### Calculated minimum direct gaps for crystals of two elements

Calculations with LAK in VASP 6.6.1 supplied the minimum direct gaps for the 10 crystals of two elements listed here. Relaxation of the crystal structures preceded these calculations and was carried out with r2SCAN. Unlike the other columns, the mean atomic mass was not calculated but derived from each formula.

```
crystal,structure,minimum direct gap (eV),mean atomic mass (u)
InAs,zinc blende,0.54,94.87
SrC2,I4/mmm,2.91,37.21
FeB2,Pnma,0.87,25.82
OsP2,Pnnm,1.27,84.06
PbF2,Pnma,5.14,81.73
MgO,CsCl type,4.62,20.15
HfO2,fluorite,4.51,70.16
RuO2,fluorite,1.58,44.36
HfO2,Pca2_1,5.30,70.16
GeO2,Pccn,4.04,34.88
```

Knowing the mean atomic mass of one of these crystals says little about its minimum direct gap.